## Computed mean nearest-neighbour distance, effective electron mass, formation energy and density of selected crystals that contain carbon

The following entries cover 15 crystals that contain carbon. Their mean nearest-neighbour distance, effective electron mass, formation energy and density are calculated values, obtained with r2SCAN in VASP 6.6.1.

\begin{tabular}{lrrrrr}
\hline
crystal & structure & mean nearest-neighbour distance (Å) & electron mass (mₑ) & formation energy (eV/atom) & density (g/cm³) \\
\hline
NaAg3C2O6 & P-3m1 & 1.689 & 0.505 & -1.067 & 5.037 \\
Ga4CO4 & Cmc2\_1 & 1.880 & 0.282 & -1.536 & 4.791 \\
LuScC3N6 & Cm & 1.408 & 0.937 & -0.909 & 4.444 \\
Zr3Si5C8 & P-4 & 1.957 & 0.498 & -0.147 & 4.258 \\
GeCO4 & I-4 & 1.454 & 0.610 & -1.404 & 3.744 \\
TiSi4C5 & R3m & 1.899 & 0.517 & -0.298 & 3.362 \\
Si5C7 & P1 & 1.733 & 0.535 & 0.740 & 3.348 \\
SiCN2 & Pmn2\_1 & 1.538 & 0.589 & -0.113 & 3.165 \\
SnCO4 & R-3m & 1.504 & 0.526 & -0.947 & 2.999 \\
Al4C3 & R-3m & 1.961 & 0.348 & -0.286 & 2.988 \\
CuCSN & P6\_3mc & 1.469 & 0.759 & 0.080 & 2.981 \\
CaCO3 & Pnma & 1.504 & 1.312 & -2.447 & 2.662 \\
Si14GeC & P-4m2 & 2.217 & 0.308 & 0.078 & 2.646 \\
Si3CO8 & P3 & 1.509 & 0.567 & -2.452 & 2.357 \\
SiCO4 & P-6m2 & 1.422 & 0.685 & -1.779 & 2.167 \\
\hline
\end{tabular}

At one end of the range stands CaCO3, with an effective electron mass of 1.312 mₑ. At the other stands Ga4CO4, with 0.282 mₑ. The effective electron mass and the mean nearest-neighbour distance broadly move in opposite directions: where the former is larger, the latter is usually smaller.

Compared with SiCO4, CaCO3 has the larger effective electron mass (1.312 mₑ against 0.685 mₑ) and yet the larger mean nearest-neighbour distance (1.504 Å against 1.422 Å). Another exception concerns SiCN2 and SnCO4. Of the two, SiCN2 has the larger effective electron mass, 0.589 mₑ as opposed to 0.526 mₑ, whereas its mean nearest-neighbour distance is larger: 1.538 Å for SiCN2 and 1.504 Å for SnCO4. The effective electron masses of TiSi4C5 and SnCO4, 0.517 mₑ and 0.526 mₑ, are nearly equal, whereas their mean nearest-neighbour distances, 1.899 Å and 1.504 Å, are distinctly apart.